Here 7 crystals of space group P4/mcc that contain phosphorus are set out with their formation energy and lattice parameter c. None of these figures is measured: each was computed with PBE in VASP.

| crystal | formation energy (eV/atom) | c (Å) |
|---|---|---|
| Zr4MnP | -0.510 | 5.48 |
| CoW4P | -0.114 | 4.92 |
| Hf4CoP | -0.629 | 5.34 |
| Zr4FeP | -0.564 | 5.54 |
| Ta4FeP | -0.418 | 5.08 |
| Lu4NiP | -0.595 | 6.15 |
| Mn4CoP | -0.068 | 4.55 |

No crystal in the table exceeds the lattice parameter c of Lu4NiP, which is 6.15 Å, and none falls below that of Mn4CoP, which is 4.55 Å. As a general tendency, where the lattice parameter c is larger, the formation energy is lower. This does not hold for every pair. Although the lattice parameter c of Zr4FeP (5.54 Å) is larger than that of Hf4CoP (5.34 Å), the formation energy of Zr4FeP is higher: -0.564 eV/atom against -0.629 eV/atom. If we group together the 3 crystals that contain cobalt, their lattice parameters c average 4.94 Å. The other crystals average 5.56 Å.